### Calculated defect formation energy, outward shift of the neighbours and maximum shift of a host atom of point defects in crystals that contain carbon

Below are the defect formation energy, outward shift of the neighbours and maximum shift of a host atom for 9 point defects in crystals that contain carbon. I obtained every value from PET-OMat-S calculations run in UPET 0.3.1.

| crystal | crystal structure | defect | defect formation energy (eV) | mean outward shift of neighbours (Å) | max. shift of a host atom (Å) |
|---|---|---|---|---|---|
| SiC | R3m | C vacancy (site 1 of 5), cell of 39 atoms | 3.0 | 0.0 | 0.05 |
| ZrNb3C4 | R-3m | Nb vacancy (site 2 of 2), cell of 31 atoms | 4.6 | 0.0 | 0.06 |
| TaWMo2C4 | P3m1 | Ta vacancy, cell of 31 atoms | 5.0 | 0.1 | 0.08 |
| Si2GeC3 | P3m1 | C vacancy (next to 1 Ge and 3 Si), cell of 23 atoms | 3.3 | 0.0 | 0.09 |
| Si2CO6 | C2 | Si-on-C antisite, cell of 36 atoms | -5.2 | 0.2 | 0.22 |
| GeC | P-6m2 | C-on-Ge antisite, cell of 36 atoms | 1.3 | -0.3 | 0.29 |
| LaNi2B2C | I4/mmm | C vacancy, cell of 29 atoms | 1.0 | 0.3 | 0.29 |
| Si2GeC | Cm | Ge vacancy (site 2 of 3), cell of 23 atoms | 0.5 | -0.2 | 0.50 |
| WSiC2 | P6_3mc | Si-on-C antisite (4-fold site), cell of 32 atoms | 1.1 | 0.4 | 0.66 |

The Si-on-C antisite in WSiC2 comes out with the largest maximum shift of a host atom in the table, 0.66 Å, while the smallest maximum shift of a host atom, 0.05 Å, belongs to the C vacancy in SiC. On the whole, a lower defect formation energy is mostly found in the crystals whose maximum shift of a host atom is larger. The trend does not hold for the Si-on-C antisite in WSiC2 and the Si-on-C antisite in Si2CO6. Although the maximum shift of a host atom of the Si-on-C antisite in WSiC2 is larger (0.66 Å compared with 0.22 Å), its defect formation energy of 1.1 eV is higher than the -5.2 eV of the Si-on-C antisite in Si2CO6.

All defects I consider are neutral. Their energies refer to atoms exchanged with the pure elements.